Point defects in crystals that contain arsenic compared by distance to the site's neighbours and change in volume per atom

The table lists distance to the site's neighbours and change in volume per atom for 12 point defects in crystals that contain arsenic. All values were calculated with PET-OMAD-S in UPET.

```
crystal,crystal structure,defect,mean distance to neighbours (Å),change in volume (%)
Al5GaAs6,Pmm2,"P-doped, cell of 24 atoms",2.386,-1.0
BaRh2As2,I4/mmm,10% Pt,2.501,0.2
Al3SbAs2,Imm2,"Ge-doped, cell of 30 atoms",2.530,0.1
SrCuAs,P6_3/mmc,6.25% Sn,2.537,1.2
In2SbAs,P-4m2,"Al-doped, cell of 32 atoms",2.587,-1.3
BeSnAs2,I-42d,25% In,2.611,-0.2
NbAs,I4_1md,10% Zr,2.662,1.4
AlIn4Sb4As,R3m,"Mg-doped, cell of 30 atoms",2.760,-0.2
Mg2AsI,P3m1,"25% Te, −0.75% biaxial strain in the (0001) plane",2.772,-1.0
InAs,rock salt,"Si-doped, cell of 32 atoms",2.808,-0.2
NaBeAs,P6_3/mmc,25% Cd,3.028,-0.9
Ba7Ga4As9,Pmmn,"Rb-doped, cell of 40 atoms",3.305,-0.2
```

The change in volume per atom and the distance to the site's neighbours show no clear relation in this table. No crystal here exceeds Rb-doped Ba7Ga4As9 in distance to the site's neighbours, at 3.305 Å. None falls below P-doped Al5GaAs6, at 2.386 Å.